Calculated density of states near the Fermi level, density and mean nearest-neighbour distance across crystals of space group P-6m2

VASP 6.6.1 was used to compute the density of states near the Fermi level, density and mean nearest-neighbour distance of 12 crystals of space group P-6m2 with PBEsol. The table collects the results. One column needs no calculation. The mean atomic mass comes straight from the formula.

```
crystal	DOS within 0.2 eV of the Fermi level (states/eV per atom)	density (g/cm³)	mean atomic mass (u)	mean nearest-neighbour distance (Å)
Sc2AlSb3	0.325	5.44	80	2.8900
Zr4AlPb	0.831	7.85	100	2.8765
Co3Pt2Re3	0.971	17.82	141	2.5770
GaPd4Ge	0.424	10.86	95	2.5598
LaNi4Au	0.982	10.42	95	2.5383
LaNi4Cu	0.951	8.70	73	2.4986
HfAlWC	0.531	11.53	100	2.3348
Ti4CrAlN2	0.694	4.95	37	2.2343
GaHg2BC2	0.427	9.19	84	2.2053
Ta2Mo3C5	0.421	11.10	71	2.1922
CrRu3N4	0.665	9.36	51	2.0344
Li2GaBC2	0.109	3.24	20	2.0074
```

The mean nearest-neighbour distance ranges from 2.0074 Å for Li2GaBC2 up to 2.8900 Å for Sc2AlSb3. Sort the crystals by mean atomic mass, and the mean nearest-neighbour distance mostly climbs along with it. The tendency does not hold for HfAlWC and Sc2AlSb3. With 100 u against 80 u, HfAlWC has the higher mean atomic mass, but with 2.3348 Å against 2.8900 Å, its mean nearest-neighbour distance is smaller.